So we have 14 crystals that contain aluminium. For each, the table shows the volume per atom, effective hole mass and band gap, calculated with PBE. The code was CP2K.

<table>
<tr><th>crystal</th><th>structure</th><th>volume per atom (Å³)</th><th>hole mass (mₑ)</th><th>band gap (eV)</th></tr>
<tr><td>AlGa3P4</td><td>P-43m</td><td>20.950</td><td>0.234</td><td>1.62</td></tr>
<tr><td>Al6SbAs3P2</td><td>Cm</td><td>23.693</td><td>0.281</td><td>1.06</td></tr>
<tr><td>YAlN2</td><td>R-3m</td><td>11.635</td><td>0.440</td><td>0.71</td></tr>
<tr><td>Al2O3</td><td>R3m</td><td>9.287</td><td>0.771</td><td>4.05</td></tr>
<tr><td>Al2SnPbO6</td><td>Imm2</td><td>11.193</td><td>1.619</td><td>0.56</td></tr>
<tr><td>Zn3AlInO6</td><td>R3m</td><td>12.009</td><td>1.045</td><td>1.26</td></tr>
<tr><td>LaAlO3</td><td>I4/mcm</td><td>11.192</td><td>1.401</td><td>3.39</td></tr>
<tr><td>Al3InO6</td><td>Cm</td><td>11.062</td><td>2.325</td><td>1.23</td></tr>
<tr><td>Al4As3P</td><td>Amm2</td><td>22.956</td><td>0.252</td><td>1.50</td></tr>
<tr><td>TaAlPb2O6</td><td>P4/mmm</td><td>12.553</td><td>0.472</td><td>1.51</td></tr>
<tr><td>Al4P3N</td><td>P-43m</td><td>17.757</td><td>0.409</td><td>0.59</td></tr>
<tr><td>AlInGeSnO6</td><td>R3</td><td>12.199</td><td>1.519</td><td>1.24</td></tr>
<tr><td>Al2GeSnO6</td><td>R3</td><td>10.697</td><td>1.696</td><td>1.22</td></tr>
<tr><td>GaAlN2</td><td>P-6m2</td><td>10.888</td><td>0.409</td><td>1.62</td></tr>
</table>

For the effective hole mass, the two ends are Al3InO6 at 2.325 mₑ and AlGa3P4 at 0.234 mₑ. The effective hole mass and the volume per atom mostly pull in opposite directions. The crystals with the larger effective hole mass tend to have the smaller volume per atom. Here's an exception. The effective hole mass of AlInGeSnO6, 1.519 mₑ, is larger than the 0.409 mₑ of GaAlN2. Even so, the volume per atom of AlInGeSnO6 is larger: 12.199 Å³, where GaAlN2 has 10.888 Å³. Mean effective hole mass: 1.356 mₑ for the 8 crystals that contain oxygen, 0.338 mₑ for the others.

One thing to keep in mind. These calculations do not tell us whether every one of these crystals can be made. Some exist only on paper.